For 11 point defects in crystals that contain rhodium, the distance to the site's neighbours, change in volume per atom and density of states near the Fermi level given below were calculated with r2SCAN using VASP 6.6.1.

```
crystal     crystal structure                      defect  mean distance to neighbours (Å)  change in volume (%)  DOS within 0.4 eV of the Fermi level (states/eV per atom)
Al2CoRh                P4/mmm                      25% Pd                            2.738                 1.074                                                      0.279
Al3NiPtRh                P4mm  Cd-doped, cell of 24 atoms                            2.864                 2.125                                                      0.357
LaRhAs                 I4_1md                      25% Si                            2.318                -0.134                                                      0.527
Ti2Ga2PtRh              P-6m2                    16.7% Nb                            2.845                 0.665                                                      0.550
TaCo2Rh                P4/mmm                    12.5% Ni                            2.581                -0.870                                                      0.771
CaRh2             cubic Laves  Mg-doped, cell of 24 atoms                            3.068                -1.118                                                      0.860
BaRh2             cubic Laves  La-doped, cell of 24 atoms                            3.217                -0.696                                                      0.970
Zr2Rh                  I4/mcm  Pd-doped, cell of 24 atoms                            2.827                -0.117                                                      1.202
Rh                        fcc                     6.25% V                            2.665                -0.440                                                      1.230
Cr3Rh                   Pm-3n  Au-doped, cell of 32 atoms                            2.640                 1.086                                                      1.323
Ti2Rh                  I4/mcm                      25% Ag                            2.712                 0.868                                                      1.464
```

The density of states near the Fermi level does not follow the distance to the site's neighbours in any clear way here. With distances to the site's neighbours of 2.738 Å and 2.712 Å, Al2CoRh with 25% Pd and Ti2Rh with 25% Ag are almost equal in this respect. Their densities of states near the Fermi level, 0.279 states/eV per atom and 1.464 states/eV per atom, are not.